Crystals that contain hafnium: elastic constant C12, maximum zone-centre phonon frequency without LO shift and shear modulus

The table lists the elastic constant C12, maximum zone-centre phonon frequency without LO shift and shear modulus of 15 crystals that contain hafnium. All values were calculated with PET-MAD-S 1.6 in UPET 0.3.1.

```
crystal	structure	C12 (GPa)	max. phonon at Γ, no LO shift (cm⁻¹)	shear modulus (GPa)
HfW2MoN4	P3m1	197	585	185
Hf2TiC3	P-3m1	107	680	177
Hf3TiC4	P4/mmm	124	693	177
HfTi2CN2	P3m1	137	630	168
HfMo2N3	P-6m2	169	552	167
Zr2HfCN2	I4/mmm	167	555	151
Zr3HfN4	P4/mmm	184	488	132
HfTiNbN3	P3m1	119	551	127
Y2Hf3PC4	R3m	69	604	112
HfTiSiN	R3m	84	558	92
HfNbSiC	R3m	94	614	81
HfNF	half-Heusler	108	560	75
Hf3W2C5	I-4m2	129	723	67
HfGaN2F	P-6m2	182	859	40
SrHfBr2	P-3m1	32	132	29
```

Within this set, the maximum zone-centre phonon frequency without LO shift does not follow the elastic constant C12 in any evident way. The maximum zone-centre phonon frequency without LO shift of HfGaN2F is the highest in this set, at 859 cm⁻¹. At the other end, SrHfBr2 has a maximum zone-centre phonon frequency without LO shift of 132 cm⁻¹.